### The band gaps of crystals that contain tin as calculated

I used GPAW 26.7.0 with HSE06@PBE to calculate the band gaps of 16 crystals that contain tin. The table collects the results. The structures used here were relaxed beforehand with r2SCAN. The mean atomic mass is listed for reference and follows from the formula alone.

| crystal | structure | band gap (eV) | mean atomic mass (u) |
|---|---|---|---|
| HfSnO4 | I4_1/a | 4.8 | 60 |
| RbKSnI6 | Pc | 1.5 | 112 |
| In2SnF6 | Fm-3m | 4.1 | 51 |
| ZrSn2PbO6 | Fm-3m | 2.9 | 63 |
| SnSiO4 | Cmmm | 4.1 | 35 |
| Zn5SnTe6 | P3m1 | 1.0 | 101 |
| GeSnSeS3 | P1 | 2.9 | 61 |
| Si3SnO8 | P3m1 | 5.2 | 28 |
| SiGeSn2Se4S4 | C2 | 2.7 | 65 |
| KLaSn2O6 | I-42m | 3.3 | 51 |
| Sr2HfSnO6 | P4/mbm | 4.7 | 57 |
| Mg4ZrSnO8 | P2/m | 5.3 | 31 |
| SrAl2SnO6 | I-42m | 2.5 | 36 |
| ZrSnO3 | P4mm | 2.2 | 52 |
| SnO2 | Fddd | 3.7 | 50 |
| Zr2SnPbO6 | Pmm2 | 2.4 | 60 |

- Crystals with a higher mean atomic mass mostly have a smaller band gap.
- I note HfSnO4 and SrAl2SnO6 as one departure from the rule. The mean atomic mass of HfSnO4 (60 u) is higher than that of SrAl2SnO6 (36 u), and still its band gap, 4.8 eV, is larger than 2.5 eV.
- The same break occurs between ZrSn2PbO6 and ZrSnO3, too. In my data ZrSn2PbO6 has a mean atomic mass of 63 u and ZrSnO3 one of 52 u, so the mean atomic mass of ZrSn2PbO6 is higher. Even so, the band gap of ZrSn2PbO6 comes out at 2.9 eV, which is larger than the 2.2 eV of ZrSnO3.